The table collects calculated transverse speed of sound, density and elastic constant C33 for 14 crystals of space group P-6m2 that contain molybdenum. The method was MACE-MPA-0, and the program MACE. The mean atomic mass is not a result of the calculations. It follows directly from the chemical formula.

| crystal | transverse speed of sound (km/s) | density (g/cm³) | C33 (GPa) | mean atomic mass (u) |
|---|---|---|---|---|
| WMo2N3 | 4.311 | 11.62 | 897 | 69.6 |
| TaMoN2 | 3.496 | 12.03 | 757 | 76.2 |
| TiMo3N4 | 4.658 | 8.19 | 743 | 49.0 |
| TiMo2N3 | 4.720 | 7.84 | 717 | 47.0 |
| VMo2N3 | 4.560 | 8.17 | 712 | 47.5 |
| HfMo2N3 | 3.781 | 10.64 | 649 | 68.7 |
| MnMoN2 | 4.580 | 8.06 | 637 | 44.7 |
| Nb2MoCN2 | 3.592 | 8.20 | 626 | 53.6 |
| Rh6WMo | 3.395 | 12.99 | 523 | 112.2 |
| Co6WMo | 3.451 | 11.36 | 497 | 79.2 |
| CoRu2Mo | 3.119 | 10.92 | 495 | 89.3 |
| Ru4WMo3 | 2.627 | 12.18 | 471 | 109.5 |
| Ni6WMo | 2.842 | 10.96 | 375 | 79.0 |
| NbNi6Mo | 3.116 | 9.22 | 351 | 67.6 |

On the whole, the elastic constant C33 is higher where the transverse speed of sound is higher, though the tendency is not without exceptions. Compare MnMoN2 with TaMoN2. The transverse speed of sound of MnMoN2 is 4.580 km/s, that of TaMoN2 3.496 km/s, and yet the elastic constant C33 of MnMoN2 (637 GPa) is lower than that of TaMoN2 (757 GPa). The comparison of TiMo2N3 with WMo2N3 provides a further case. For TiMo2N3 the transverse speed of sound is 4.720 km/s, which is higher than the 4.311 km/s found for WMo2N3, and yet the elastic constant C33 of TiMo2N3, at 717 GPa, is lower than that of WMo2N3, at 897 GPa. The 8 crystals that contain nitrogen have a mean elastic constant C33 of 717 GPa, the others one of 452 GPa.